# Crystals that contain selenium: density and volume per atom

For 17 crystals that contain selenium, the density and volume per atom were calculated in SevenNet with SevenNet-l3i5+D3(BJ). The results are tabulated here.

| crystal | density (g/cm³) | volume per atom (Å³) |
|---|---|---|
| Ga2CdSe4 (I-4) | 5.26 | 25.60 |
| MnBi2Te2Se2 (R-3m) | 7.51 | 28.00 |
| BiSb3Te3Se3 (Cm) | 6.70 | 29.58 |
| Zr2Se3S (Cm) | 5.18 | 24.10 |
| Ga2SeS (R3m) | 4.54 | 22.93 |
| Sn2SeS3 (P3m1) | 4.79 | 23.85 |
| GaInSe2 (P-6m2) | 5.22 | 27.24 |
| Bi2TeSe2 (R-3m) | 7.74 | 30.20 |
| Mg2SeS (R3m) | 2.76 | 24.01 |
| InCuP2Se6 (P-31c) | 5.29 | 22.43 |
| Na3SbSe4 (I-43m) | 4.33 | 24.28 |
| Zn2Hg2SeS3 (Pmm2) | 6.30 | 23.28 |
| TiSnSe3S (P3m1) | 5.34 | 22.55 |
| MgCd3Se2S2 (Cm) | 4.63 | 26.15 |
| MgTiSe3 (P4mm) | 3.75 | 27.40 |
| Sn2Se3S (P3m1) | 5.54 | 25.31 |
| WMoSe2S2 (P-6m2) | 7.50 | 18.53 |

Of all entries, Bi2TeSe2 shows the highest density (7.74 g/cm³) and Mg2SeS the lowest density (2.76 g/cm³). Across these crystals, the volume per atom does not follow the density in any clear way. The density follows from the mean atomic mass (u) over the volume per atom (Å³), times 1.6605 for g/cm³.